## The formation energies of crystals that contain nitrogen

With RPA@r2SCAN in VASP 6.6.1, the formation energies were calculated for 8 crystals that contain nitrogen. The results are listed in the table. A separate method, r2SCAN, was used earlier to relax the structures. The mean atomic mass was not calculated here. It is given by the chemical formula alone.

| crystal | structure | mean atomic mass (u) | formation energy (eV/atom) |
|---|---|---|---|
| CuCSN | R3m | 30.4 | 0.1321 |
| NbVN2 | Pmm2 | 43.0 | −1.1489 |
| Sc2HfN3 | P-3m1 | 51.7 | −2.0355 |
| AlN | P4_2/mnm | 20.5 | −1.5773 |
| Mo2N | P-31m | 68.6 | −0.2597 |
| GaN | NiAs type | 41.9 | −0.0129 |
| TaMoCN | Pmm2 | 75.7 | −0.7035 |
| B2PN | Pmc2_1 | 16.7 | −0.4337 |

The formation energy ranges from −2.0355 eV/atom for Sc2HfN3 to 0.1321 eV/atom for CuCSN. The mean atomic mass and the formation energy are not related in any clear way here.